For 8 crystals of space group I4/mmm, the density and volume per atom were calculated with PBE, using the unnamed code, and are collected in the table that follows.

| crystal | density (g/cm³) | volume per atom (Å³) |
|---|---|---|
| Al2B2N | 2.658 | 11.19 |
| Mg3Hf | 4.695 | 22.23 |
| As2Se | 5.322 | 23.80 |
| CsNi2 | 6.138 | 22.57 |
| HfSi3 | 6.895 | 15.82 |
| Sn2C | 6.911 | 19.98 |
| Pb3Te2Se | 7.846 | 33.71 |
| Cd3HgO4 | 8.982 | 13.91 |

For these crystals, knowing the volume per atom tells us little about the density. For any crystal, the density is obtained by dividing the mean atomic mass by the volume per atom. Expressed in u and Å³, this ratio must be multiplied by 1.6605 to give g/cm³.